## Calculated Fermi velocities of crystals of the Cu3Au type that contain tin

This table gives calculated values of the Fermi velocities for 7 crystals of the Cu3Au type that contain tin. The calculations were carried out with PBEsol in FLEUR MaX-R8.1. The atomic positions and cell shapes were optimized in advance with another method, PBE. Unlike the other columns, the mean atomic mass is not calculated but is fixed by the chemical formula.

| crystal | mean atomic mass (u) | mean Fermi velocity (×10⁵ m/s) |
|---|---|---|
| Mg3Sn | 47.9 | 9.58 |
| La3Sn | 133.9 | 3.30 |
| AgSn3 | 116.0 | 8.33 |
| Ni3Sn | 73.7 | 1.63 |
| Ti3Sn | 65.6 | 1.85 |
| Ag3Sn | 110.6 | 11.33 |
| Pt3Sn | 176.0 | 2.98 |

The values of Fermi velocity span the interval between Ni3Sn, at 1.63 ×10⁵ m/s, and Ag3Sn, at 11.33 ×10⁵ m/s. No clear connection between the mean atomic mass and the Fermi velocity can be seen among these crystals.